# Point defects in crystals that contain nickel: calculated outward shift of the neighbours and defect formation energy

We calculate the outward shift of the neighbours and defect formation energy of 17 point defects in crystals that contain nickel with MACE-MPA-0 in MACE 0.3.16, and the table below gives the results.

| crystal | crystal structure | defect | mean outward shift of neighbours (Å) | defect formation energy (eV) |
|---|---|---|---|---|
| NiCuPt | half-Heusler | Pt vacancy, cell of 23 atoms | −0.80 | −0.1 |
| NiAu | R-3m | Ni-on-Au antisite, cell of 32 atoms | −0.08 | −0.4 |
| Nb2Al3Ni | P6_3/mmc | Al vacancy, cell of 35 atoms | −0.04 | 2.4 |
| CoNi3 | I4/mmm | Ni vacancy (site 2 of 2), cell of 31 atoms | −0.03 | 1.7 |
| MnZnNi6 | P4/mmm | Ni vacancy (site 1 of 2), cell of 31 atoms | −0.02 | 1.5 |
| NiPd2IrGe2 | P2_1/m | Ni-on-Ge antisite (next to 3 Ir, 1 Ni and 5 Pd), cell of 24 atoms | −0.01 | 1.7 |
| Ni4CuAgSn2 | R-3m | Ni-on-Cu antisite, cell of 32 atoms | 0.00 | 0.1 |
| TaNi5 | F-43m | Ni vacancy (16-fold site), cell of 23 atoms | 0.01 | 1.9 |
| AlNi | CsCl type | Ni-on-Al antisite, cell of 32 atoms | 0.03 | −0.4 |
| Al2NiCu | P4/mmm | Cu-on-Ni antisite, cell of 32 atoms | 0.03 | 1.0 |
| Ti2NiMo | Heusler | Ti-on-Mo antisite, cell of 32 atoms | 0.04 | 0.9 |
| Ta3Ni2Si | Fd-3m | Ta-on-Ni antisite, cell of 24 atoms | 0.06 | 1.3 |
| Ni3Pd2Pt3Si4 | Pm | Pt-on-Ni antisite (4-fold site), cell of 24 atoms | 0.07 | −0.1 |
| NiPtTe2 | P-3m1 | Pt-on-Ni antisite, cell of 36 atoms | 0.07 | 0.1 |
| CoNi2Si6 | I4/mmm | Si-on-Co antisite, cell of 36 atoms | 0.11 | 3.4 |
| Zn2Ni2SbAs | P4mm | Sb-on-As antisite, cell of 24 atoms | 0.11 | −0.1 |
| Mg3Ni20B6 | Fm-3m | Mg-on-Ni antisite (3-fold site), cell of 29 atoms | 0.15 | 0.7 |

The Pt vacancy in NiCuPt gives the smallest outward shift of the neighbours we find in this table, −0.80 Å, while the Mg-on-Ni antisite in Mg3Ni20B6 gives the largest outward shift of the neighbours, 0.15 Å. The defect formation energy does not follow the outward shift of the neighbours in any clear way in this set. The 3 crystals that contain copper have a mean outward shift of the neighbours of −0.26 Å, the others one of 0.03 Å. The defects carry no charge, and the energies assume exchange of atoms with the pure elements.